For 16 crystals of three elements, the band gap and effective electron mass were calculated with LDA, using GPAW 26.7.0. The results are given in the table below. All calculations used structures that had been relaxed beforehand with PBEsol. Unlike the other columns, the mean atomic mass comes from the formula alone, not from the calculations.

| crystal | structure | mean atomic mass (u) | band gap (eV) | electron mass (mₑ) |
|---|---|---|---|---|
| VInC2 | R3m | 47.45 | 0.6 | 0.76 |
| Cu2Ag3Cl5 | C2/m | 62.80 | 0.6 | 0.37 |
| ZnSiO3 | R32 | 28.29 | 3.2 | 0.33 |
| Ti2N2O | Cmc2_1 | 27.95 | 2.1 | 0.92 |
| BaTiO3 | P4mm | 46.64 | 1.8 | 0.57 |
| SiCO4 | P2_1 | 17.35 | 6.3 | 0.59 |
| LiScO2 | I4_1/amd | 20.97 | 3.8 | 0.68 |
| SrClF | P4/nmm | 47.36 | 5.6 | 0.54 |
| Na3LiS4 | P-3m1 | 25.52 | 1.2 | 0.60 |
| Li3BiO4 | Pmn2_1 | 36.72 | 1.3 | 0.47 |
| K2PdBr4 | P4/mmm | 72.03 | 1.1 | 0.70 |
| NbPO4 | Pna2_1 | 31.31 | 2.0 | 0.81 |
| Li3NbO8 | I-42m | 20.14 | 2.4 | 0.87 |
| NaAg3S2 | Ibam | 68.45 | 1.5 | 0.60 |
| BeSO4 | I-4 | 17.51 | 6.8 | 0.53 |
| Al2PbO4 | Ama2 | 46.45 | 3.9 | 0.98 |

Knowing the mean atomic mass of a crystal in this table says little about its effective electron mass. The effective electron mass ranges from 0.33 mₑ for ZnSiO3 to 0.98 mₑ for Al2PbO4. BaTiO3 and Al2PbO4 have nearly the same mean atomic mass (46.64 u and 46.45 u), yet their values of effective electron mass differ clearly: 0.57 mₑ and 0.98 mₑ.